Below are surface energy and work function of 9 films that contain indium, all computed with PBE in GPAW.

```
crystal        crystal structure    film  surface energy (J/m²)  work function (eV)
InSb(010)                   Pmmn   9.0 Å                  0.326               4.297
InAuSn(001)                 C2/m  11.6 Å                  0.329               4.093
InAs(010)              rock salt   8.2 Å                  0.431               4.756
In4Ni(110)                  Ccce   5.6 Å                  0.463               4.026
InAg(100)                   C2/m   4.9 Å                  0.505               4.090
InPdSn(11-20)               P3m1   8.6 Å                  0.576               4.076
LaIn3(111)            Cu3Au type  11.1 Å                  0.689               3.571
Mg5In(10-10)               P-62m  14.4 Å                  0.713               3.431
In2Pt(111)          antifluorite  11.2 Å                  0.728               3.978
```

By and large, the crystals with the larger work function are those with the lower surface energy. Compare InAs(010) with InSb(010). With 4.756 eV, InAs(010) has the larger work function (against 4.297 eV), yet its surface energy of 0.431 J/m² is higher than the 0.326 J/m² of InSb(010).